### Maximum zone-centre phonon frequency without LO shift and maximum atomic spin moment, calculated for crystals of three elements

We calculated maximum zone-centre phonon frequency without LO shift and maximum atomic spin moment for 8 crystals of three elements with PBEsol, running VASP. The values follow. Unlike the other columns, mean atomic mass is taken from the formula, not calculated.

| crystal | structure | max. phonon at Γ, no LO shift (cm⁻¹) | max. spin moment of an atom (μB) | mean atomic mass (u) |
|---|---|---|---|---|
| GdPtBi | half-Heusler | 131.4 | 6.81 | 187.10 |
| MnAlPd2 | Heusler | 264.6 | 3.72 | 73.69 |
| Mn2SeS | P-6m2 | 275.6 | 3.63 | 55.23 |
| Li2CrSe2 | P-4m2 | 395.6 | 3.53 | 44.76 |
| CrBiO3 | R32 | 600.5 | 2.80 | 61.79 |
| V2Si2O7 | Fd-3m | 914.7 | 1.90 | 24.55 |
| Al2Co2Cu | I4/mmm | 317.5 | 1.19 | 47.08 |
| Co2NiSi | Heusler | 325.5 | 0.80 | 51.16 |

- Broadly, mean atomic mass falls as maximum zone-centre phonon frequency without LO shift rises.
- CrBiO3 and Al2Co2Cu go against this tendency. The maximum zone-centre phonon frequency without LO shift of CrBiO3 is 600.5 cm⁻¹ and that of Al2Co2Cu is 317.5 cm⁻¹, but the mean atomic mass of CrBiO3, 61.79 u, is higher than that of Al2Co2Cu, 47.08 u.
- V2Si2O7 has the highest maximum zone-centre phonon frequency without LO shift in the table, 914.7 cm⁻¹. The lowest belongs to GdPtBi, with 131.4 cm⁻¹.